The following table gives the band gap and volume per atom for 21 crystals that contain sulfur. Every entry is the result of a PBE calculation performed with SIESTA.

```
crystal     structure  band gap (eV)  volume per atom (Å³)
TaVS5            Cmmm           0.00                  32.0
Cd3HgS4         P-43m           0.76                  25.8
Zn3HgSe2S2         Cm           0.82                  24.1
PtTeS            P3m1           0.00                  21.8
InAuS2           C2/m           0.00                  20.9
Mg3PbS4         Pm-3m           0.00                  21.2
LiGaTeS          Aem2           0.78                  25.9
InAsTeS2         Imm2           0.39                  31.0
Zn4Te3S         P-43m           1.19                  26.7
Zn4TeS3         P-43m           1.38                  22.1
AlCdSbS4          I-4           1.05                  25.9
WMoS6            P4mm           0.00                  29.5
Mg3HgS4            Cm           1.86                  24.4
LuNbS4          I-4m2           0.00                  24.3
Zn2SeS           R-3m           0.00                  18.4
NaBiS2       I4_1/amd           0.87                  24.3
LiBiS2         P4/mmm           0.00                  22.2
Cd8Te6SeS          Cm           0.48                  33.5
Cs2S3          Cmc2_1           1.33                  34.9
Li4C2SO5           C2           3.57                  11.3
ZrS2         P4_2/nmc           0.76                  20.9
```

I can see no clear relation between volume per atom and band gap in this table. I find Mg3HgS4 and LuNbS4 almost equal in volume per atom (24.4 Å³ and 24.3 Å³), yet far apart in band gap (1.86 eV and 0.00 eV). I have separated the 3 crystals that contain lithium from the rest. Their mean volume per atom is 19.8 Å³, against 25.6 Å³ for the others. Of the crystals in the table, Cs2S3 has the largest volume per atom, 34.9 Å³, and Li4C2SO5 the smallest, 11.3 Å³. The volumes here come from PBE, which usually overestimates them slightly. The densities are therefore slightly underestimated.